Listed below are 9 crystals that contain cadmium. For each, the lattice thermal conductivity at 300 K and minimum optical phonon frequency were calculated with r2SCAN, using the unnamed code.

```
crystal,lattice thermal conductivity at 300 K (W/(m K)),min. optical phonon at Γ (cm⁻¹)
Cd6SeS5 (P3m1),8,24
MgCdTe2 (Pmc2_1),5,30
Al4CdAs4Te (R3m),12,31
ZnCd3S4 (P3m1),8,35
Cd3TeS2 (P3m1),5,28
GaIn3Cd2O8 (R-3m),13,90
MgCdSeS (Pmm2),9,67
Zn2Cd2Te3Se (P3m1),2,24
Zn3CdSe4 (Pmm2),8,47
```

The mean minimum optical phonon frequency is 28 cm⁻¹ for the 4 crystals that contain tellurium. It is 53 cm⁻¹ for the remaining crystals. A higher minimum optical phonon frequency tends to go with a higher lattice thermal conductivity at 300 K. The rule does not hold for every pair. MgCdTe2 and Cd6SeS5 form an exception. The minimum optical phonon frequency of MgCdTe2 is 30 cm⁻¹, against 24 cm⁻¹ for Cd6SeS5. The lattice thermal conductivity at 300 K of MgCdTe2 is 5 W/(m K), which is lower than the 8 W/(m K) of Cd6SeS5.